## Crystals of space group R-3m: elastic constant C33, elastic constant C13, maximum zone-centre phonon frequency without LO shift and volume per atom

Calculated values of elastic constant C33, elastic constant C13, maximum zone-centre phonon frequency without LO shift and volume per atom are reported here for 13 crystals of space group R-3m. All calculations used SevenNet-0 as implemented in SevenNet.

\begin{tabular}{lrrrr}
\hline
crystal & C33 (GPa) & C13 (GPa) & max. phonon at Γ, no LO shift (cm⁻¹) & volume per atom (Å³) \\
\hline
TiSn3Te8 & 16 & 8 & 160.6 & 33.57 \\
BaPbBr2F2 & 35 & 22 & 210.0 & 29.37 \\
MgHgS2 & 180 & 35 & 384.7 & 24.83 \\
KIF2 & 100 & 17 & 364.5 & 24.30 \\
In2TeO & 59 & 40 & 142.8 & 21.46 \\
In2TeN & 66 & 54 & 121.2 & 21.38 \\
Ti3Pb2S2 & 148 & 43 & 371.9 & 20.47 \\
Pd3GeSn2 & 158 & 83 & 211.7 & 18.67 \\
V3Mo2 & 279 & 204 & 201.1 & 14.38 \\
Ni4PtSi10 & 191 & 138 & 358.2 & 13.87 \\
CuSbF4 & 102 & 60 & 373.4 & 13.82 \\
LiBiO2 & 94 & 26 & 409.1 & 13.69 \\
VMoN2 & 365 & 353 & 501.3 & 9.55 \\
\hline
\end{tabular}

Crystals with a higher elastic constant C13 tend to have a higher elastic constant C33 as well. Compared with KIF2, In2TeO has a higher elastic constant C13 (40 GPa against 17 GPa) but a lower elastic constant C33 (59 GPa against 100 GPa), contrary to the tendency. VMoN2 has the highest elastic constant C13, at 353 GPa. TiSn3Te8 has the lowest, at 8 GPa.